## Films with (110) faces that contain phosphorus: calculated mean nearest-neighbour distance and band gap

For 13 films with (110) faces that contain phosphorus, the following table gives the mean nearest-neighbour distance and band gap. These values come from calculations with PBE, carried out in Quantum ESPRESSO.

| crystal | crystal structure | film | mean nearest-neighbour distance (Å) | band gap (eV) |
|---|---|---|---|---|
| LuScP2(110) | P4/mmm | 8.2 Å | 2.66 | 0.000 |
| YPb2BiP2S2(110) | – | 12 Å, Bi at the surface | 2.79 | 0.000 |
| Nb4PBr(110) | P4mm | 4.8 Å | 2.58 | 0.000 |
| Li2GaPTe(110) | – | 10 Å, Li at the surface | 2.54 | 0.000 |
| YScPb2P2S2(110) | – | 12 Å, Sc at the surface | 2.74 | 0.000 |
| YPbPS(110) | – | 12 Å, Y at the surface | 2.82 | 0.000 |
| YInPb2P2S2(110) | – | 12 Å, In at the surface | 2.82 | 0.000 |
| NaLiGaPTe(110) | – | 10 Å, Na at the surface | 2.56 | 0.000 |
| Ga2SbP(110) | – | 9 Å, P at the surface | 2.49 | 0.323 |
| In2SbP(110) | – | 8 Å, Sb at the surface | 2.61 | 0.629 |
| InP(110) | – | 8 Å, P at the surface | 2.56 | 1.212 |
| Ga2AsP(110) | Pmc2_1 | 10.3 Å | 2.38 | 1.242 |
| AlP(110) | zinc blende | 3.9 Å | 2.30 | 2.306 |

As a tendency, the crystals whose band gap is larger show a smaller mean nearest-neighbour distance, even if a few do not fit. A counterexample is provided by In2SbP(110), whose band gap of 0.629 eV is larger than the 0.000 eV of Li2GaPTe(110), while its mean nearest-neighbour distance (2.61 Å) is nevertheless larger than the 2.54 Å of Li2GaPTe(110). Another case runs against the tendency too. The band gap of InP(110) is larger than that of Ga2SbP(110), 1.212 eV as against 0.323 eV, but InP(110) shows a larger mean nearest-neighbour distance, 2.56 Å as opposed to 2.49 Å.